Values of minimum direct gaps for crystals with the cubic perovskite structure

With PBE0 in PySCF, the minimum direct gaps were calculated for 10 crystals with the cubic perovskite structure, and the table collects the results. The geometries come from an earlier relaxation with PBEsol. The mean atomic mass is not a result of the calculations but follows from the formula.

| crystal | minimum direct gap (eV) | mean atomic mass (u) |
|---|---|---|
| CsSnI3 | 1.383 | 126 |
| CsGeI3 | 1.584 | 117 |
| CsPbI3 | 2.411 | 144 |
| BaSnO3 | 3.180 | 61 |
| PbTiO3 | 3.468 | 61 |
| BaTiO3 | 3.971 | 47 |
| ScGaO3 | 4.312 | 33 |
| SrTiO3 | 4.404 | 37 |
| LaGaO3 | 5.674 | 51 |
| BaZrO3 | 5.696 | 55 |

On the whole, the mean atomic mass falls as the minimum direct gap rises, though not in every case. The tendency does not hold for BaZrO3 and ScGaO3: the minimum direct gap of BaZrO3 is larger (5.696 eV against 4.312 eV), but its mean atomic mass, 55 u, is higher than that of ScGaO3, 33 u. Among the crystals, 7 contain oxygen. Their mean minimum direct gap is 4.386 eV, that of the others 1.793 eV. Along the series CsGeI3 1.584 eV, CsSnI3 1.383 eV, CsPbI3 2.411 eV, in which one element moves down its group, the minimum direct gap does not change in one direction. In the table, the largest minimum direct gap belongs to BaZrO3 (5.696 eV) and the smallest minimum direct gap to CsSnI3 (1.383 eV).